The table below lists 8 crystals that contain gallium with their density of states near the Fermi level and volume per atom, all calculated with optB88-vdW in CP2K 2026.2.

```
crystal,DOS within 0.2 eV of the Fermi level (states/eV per atom),volume per atom (Å³)
Ga2PN (R3m),0.08,16.32
AlGaS3 (Imma),0.12,18.62
AlGaAsN (P3m1),0.15,17.22
AlGaSe3 (Imma),0.24,22.65
GaBSbAs (R3m),0.41,21.22
GaS (rock salt),0.45,18.64
GaTe (rock salt),0.45,26.93
GaSe (rock salt),0.46,21.73
```

- For the density of states near the Fermi level, the two extremes are GaSe, at 0.46 states/eV per atom, and Ga2PN, at 0.08 states/eV per atom.
- Crystals with a higher density of states near the Fermi level mostly have a larger volume per atom as well, although this is a tendency rather than a strict rule.
- Not every pair follows this. Although GaS has a higher density of states near the Fermi level than AlGaSe3 (0.45 states/eV per atom against 0.24 states/eV per atom), its volume per atom is smaller (18.64 Å³ against 22.65 Å³).
- For GaS 0.45 states/eV per atom, GaSe 0.46 states/eV per atom, GaTe 0.45 states/eV per atom, which differ only in one element from the same group, there is no consistent rise or fall in the density of states near the Fermi level.